# Density and volume per atom for a set of elemental crystals

Listed here are 12 elemental crystals together with their density and volume per atom. The calculations used PBE+D4 as implemented in VASP.

```
crystal      density (g/cm³)  volume per atom (Å³)
Co (hcp)                 9.3                 10.53
Cu (fcc)                 9.2                 11.45
V (hcp)                  6.2                 13.55
Si (fcc)                 3.4                 13.73
F (Cmce)                 2.1                 15.05
Mo (bcc)                10.3                 15.46
Al (hcp)                 2.8                 15.96
Ag (bcc)                10.5                 17.13
Ge (Cmcm)                6.5                 18.48
Mg (I4/mmm)              1.8                 22.26
Sb (R-3m)                6.8                 29.73
I (Fmmm)                 5.7                 37.08
```

The volume per atom and the density of these crystals vary independently, as far as the table shows. The mean atomic mass, in u, divided by the volume per atom, in Å³, gives the density once multiplied by 1.6605 to reach g/cm³.